I calculated the minimum direct gaps of 7 crystals of space group P4/nmm that contain fluorine with PBE0@PBE. The program used was GPAW 26.7.0. The results are collected in the table. A relaxation with PBEsol was done first. The calculations here use the resulting structures. The mean atomic mass follows from the formula alone. No calculation was needed for it.

| crystal | mean atomic mass (u) | minimum direct gap (eV) |
|---|---|---|
| CaClF | 31.51 | 8.13 |
| SrClF | 47.36 | 8.12 |
| BaClF | 63.93 | 7.61 |
| PbClF | 87.22 | 5.29 |
| BaLiTeF | 72.72 | 4.06 |
| LaSF | 63.32 | 3.16 |
| BaCdSbF | 97.62 | 1.49 |

In most cases, a higher mean atomic mass goes with a smaller minimum direct gap. Comparing PbClF and LaSF shows an exception. The mean atomic mass is higher for PbClF (87.22 u) than for LaSF (63.32 u). The minimum direct gap, however, is larger for PbClF (5.29 eV) than for LaSF (3.16 eV). Compare BaClF and LaSF. Their mean atomic mass is almost the same, 63.93 u and 63.32 u. Their minimum direct gap is not, with 7.61 eV for BaClF and 3.16 eV for LaSF.